Calculated band gaps for crystals of four elements

For 19 crystals of four elements, we calculated the band gaps with mBJ, using VASP. The results are collected in the table that follows. The crystal structures used here had been relaxed beforehand with a different method, r2SCAN. The mean atomic mass was not computed in the calculations but derived from the formula.

| crystal | structure | band gap (eV) | mean atomic mass (u) |
|---|---|---|---|
| Y2CN2O2 | P-3m1 | 5.5 | 35.7 |
| LaScAl2O6 | R32 | 4.5 | 33.4 |
| Y2TaNbO8 | P2 | 4.3 | 48.3 |
| Na3LiTa4O12 | R32 | 4.3 | 49.6 |
| Zr2HfSiO8 | C222 | 4.2 | 43.1 |
| Sr3Zr2SnO9 | P4/mmm | 4.1 | 47.2 |
| Sr2TiSnO6 | I4/m | 3.9 | 43.8 |
| ZrTiGe2O8 | P2 | 3.7 | 34.4 |
| LaHfNO2 | I2_12_12_1 | 3.1 | 72.7 |
| BaSr2Sn3O9 | P4/mmm | 2.6 | 54.2 |
| Ag2GePbS4 | Ama2 | 2.0 | 78.0 |
| ZrIn2SnO6 | R32 | 1.9 | 53.6 |
| Sc3AlInN5 | Cmcm | 1.3 | 34.7 |
| K6Au2Si3Ge5 | Pm | 1.0 | 67.2 |
| Ti2CoIrSb2 | P-4m2 | 0.9 | 98.4 |
| Ge6Sn2TeSe7 | Pm | 0.5 | 84.6 |
| BaSrPb2O6 | Imm2 | 0.5 | 73.5 |
| Sr4CoCuN4 | C2/m | 0.3 | 52.9 |
| Sc2GeTe2S2 | Imm2 | 0.1 | 68.8 |

No crystal here exceeds Y2CN2O2 in band gap, which reaches 5.5 eV, and none falls below Sc2GeTe2S2, at 0.1 eV. There is a general tendency in the table for a larger band gap to go along with a lower mean atomic mass. Compare Ag2GePbS4 and Sr4CoCuN4: the band gap is larger for Ag2GePbS4 (2.0 eV, against 0.3 eV), while the mean atomic mass is higher (78.0 u, against 52.9 u).